Below are the formation energy, density and mean nearest-neighbour distance of 8 crystals of space group Imm2. None of these numbers comes from experiment. They were all calculated in UPET 0.3.1 at the PET-MAD-S 1.6 level.

```
crystal   formation energy (eV/atom)  density (g/cm³)  mean nearest-neighbour distance (Å)
GeSn                          0.0478              5.5                                 2.62
Hf2NbCN2                     -1.4978             11.7                                 2.24
Ti2NbCN2                     -1.4923              6.2                                 2.13
BaSi6N8                      -1.3417              3.9                                 1.78
Zr2NbCN2                     -1.4829              7.3                                 2.25
AlIn2As3                     -0.4524              5.0                                 2.52
Si3Ge                         0.0166              3.1                                 2.37
Ga2InN3                      -0.4576              6.5                                 1.98
```

Now compare density and formation energy. Crystals with a higher density mostly have a lower formation energy. This is a tendency, not a strict rule. Not every pair follows the trend. For GeSn the density is 5.5 g/cm³ and the formation energy is 0.0478 eV/atom. For BaSi6N8 they are 3.9 g/cm³ and -1.3417 eV/atom. So GeSn has the higher density, but its formation energy is higher.